# Calculated formation energy, density and lattice parameter a for crystals of space group Pm-3m that contain lead

This brief covers 10 crystals of space group Pm-3m that contain lead. Their formation energy, density and lattice parameter a were calculated with LDA, run in CP2K. Unlike the other columns, the mean atomic mass comes from the formula alone.

```
crystal   formation energy (eV/atom)  mean atomic mass (u)  density (g/cm³)  a (Å)
Pb4Te3S                        -0.37                 155.5              8.5   6.24
SnPb3S4                        -0.57                 108.6              7.5   5.78
Mg8SiPb3                       -0.12                  70.3              4.7   6.67
Mg3PbS4                        -1.18                  51.0              4.3   5.39
Pb4TeS3                        -0.47                 131.6              8.2   5.96
SnPb3Se4                       -0.47                 132.0              8.2   5.97
Cd3PbS4                        -0.57                  84.1              6.7   5.49
Sn3PbSe4                       -0.41                 109.9              7.0   5.92
SnPb3Te4                       -0.33                 156.3              8.2   6.33
Mg8Si3Pb                       -0.09                  40.5              3.0   6.42
```

On the whole, the lattice parameter a rises with the formation energy. Sn3PbSe4 and SnPb3Se4 run against this: Sn3PbSe4 has the higher formation energy (-0.41 eV/atom against -0.47 eV/atom), yet its lattice parameter a is smaller, 5.92 Å against 5.97 Å.

Moving one element down its group gives SnPb3S4 5.78 Å, SnPb3Se4 5.97 Å, SnPb3Te4 6.33 Å, and the lattice parameter a increases at each step. Mg8SiPb3 has the largest lattice parameter a (6.67 Å), while Mg3PbS4 has the smallest lattice parameter a (5.39 Å).